Formation energy, effective electron mass and mean nearest-neighbour distance of crystals of three elements

What we had here were 11 crystals of three elements, and for each of them we calculated the formation energy, effective electron mass and mean nearest-neighbour distance with r2SCAN, using VASP.

```
crystal,structure,formation energy (eV/atom),electron mass (mₑ),mean nearest-neighbour distance (Å)
SnSiO4,P6_3mc,-2.1760,0.5,1.66
GaAsO3,R3m,-1.6258,0.4,1.83
Ta3NbO10,Pmm2,-3.0342,0.6,1.93
Hf5GeN8,R-3m,-1.5478,0.3,2.08
KTaO3,cubic perovskite,-2.9537,0.4,2.16
Sc4InN5,R-3m,-1.7466,0.4,2.26
RbAu3S2,C2/m,-0.3994,0.4,2.49
Na3TaS4,I-43m,-1.3278,1.3,2.52
Mg3Te2Se,P3m1,-1.1740,0.2,2.68
MgPbSe2,I4/mcm,-0.9194,0.2,2.77
CdPb3S4,Pmmm,-0.6570,0.3,2.86
```

As a tendency rather than a strict rule, the crystals with the higher formation energies also had the larger mean nearest-neighbour distances. One exception was GaAsO3 against KTaO3. GaAsO3 had the higher formation energy (-1.6258 eV/atom against -2.9537 eV/atom), yet its mean nearest-neighbour distance was smaller, 1.83 Å against 2.16 Å. Another case like that was SnSiO4 versus Ta3NbO10. The formation energy of SnSiO4 came out at -2.1760 eV/atom and that of Ta3NbO10 at -3.0342 eV/atom, so SnSiO4 was ahead there, but the mean nearest-neighbour distance of SnSiO4 was smaller at 1.66 Å, compared with 1.93 Å for Ta3NbO10. Looking down the mean nearest-neighbour distance column, CdPb3S4 came out on top with 2.86 Å, while SnSiO4 was at the other end with 1.66 Å.